None of the numbers below were measured. The densities of states near the Fermi level of these 10 crystals of three elements were calculated with PBE in Elk. For the geometry, an earlier relaxation with LDA was used. Mean atomic masses need no calculations of this kind, since the formula fixes them.

| crystal | mean atomic mass (u) | DOS within 0.2 eV of the Fermi level (states/eV per atom) |
|---|---|---|
| NbVC (P2/m) | 52 | 0.408 |
| WSiC2 (P6_3mc) | 59 | 0.354 |
| ZrTiSe4 (I-4m2) | 76 | 0.250 |
| In2SbP (P3m1) | 96 | 0.045 |
| Ti2TaRu3 (P4/mmm) | 97 | 0.514 |
| Ti2TaAg3 (P4/mmm) | 100 | 1.002 |
| InAuPd2 (Heusler) | 131 | 0.367 |
| CdGeBi2 (P-4m2) | 151 | 0.514 |
| Ta6AlAg (Pm-3) | 153 | 1.351 |
| Hf4ZnPt (C2/m) | 162 | 0.619 |

Ta6AlAg has the highest density of states near the Fermi level in the table, at 1.351 states/eV per atom, and In2SbP the lowest, at 0.045 states/eV per atom. There is a clear tendency here for a higher mean atomic mass to come with a higher density of states near the Fermi level. The trend does not hold for In2SbP and NbVC. With 96 u against 52 u, In2SbP is the one whose mean atomic mass is higher, but its density of states near the Fermi level is lower (0.045 states/eV per atom against 0.408 states/eV per atom). InAuPd2 and Ti2TaRu3 break the pattern too: InAuPd2 has the higher mean atomic mass (131 u against 97 u), yet its density of states near the Fermi level is lower than that of Ti2TaRu3 (0.367 states/eV per atom against 0.514 states/eV per atom). Although the mean atomic mass of CdGeBi2 (151 u) is close to that of Ta6AlAg (153 u), the two differ clearly in density of states near the Fermi level: 0.514 states/eV per atom for CdGeBi2, 1.351 states/eV per atom for Ta6AlAg.